### Calculated ionisation energy, minimum direct gap and electron affinity for films with (11-20) faces

We calculated the ionisation energy, minimum direct gap and electron affinity of 8 films with (11-20) faces with LDA, using VASP. The results are collected in the table. The structures used here had been relaxed beforehand with PBEsol.

| crystal | crystal structure | film | ionisation energy (eV) | minimum direct gap (eV) | electron affinity (eV) |
|---|---|---|---|---|---|
| CaPbS2(11-20) | R-3m | 8.1 Å | 4.675 | 1.796 | 2.905 |
| GeSnTeS(11-20) | R3m | 4.1 Å | 5.022 | 1.251 | 4.067 |
| CuAgBrCl(11-20) | P3m1 | 7.9 Å | 5.814 | 1.081 | 4.733 |
| CdSnTeSe(11-20) | R3m | 8.5 Å | 4.717 | 0.971 | 4.140 |
| HfSiC2(11-20) | R3m | 9.8 Å | 4.037 | 0.901 | 3.273 |
| SiSnC2(11-20) | R3m | 10.0 Å | 5.285 | 0.652 | 4.904 |
| GeSnPbC(11-20) | P3m1 | 4.0 Å | 4.672 | 0.472 | 4.256 |
| In2TeC(11-20) | R3m | 5.9 Å | 4.858 | 0.374 | 4.590 |

The electron affinity was largest for SiSnC2(11-20) (4.904 eV) and smallest for CaPbS2(11-20) (2.905 eV). On the whole, the ionisation energy tended to be higher where the electron affinity was larger. Comparing GeSnPbC(11-20) with GeSnTeS(11-20) gave an exception. GeSnPbC(11-20) had a larger electron affinity, 4.256 eV against 4.067 eV, and still an ionisation energy that was lower, 4.672 eV against 5.022 eV.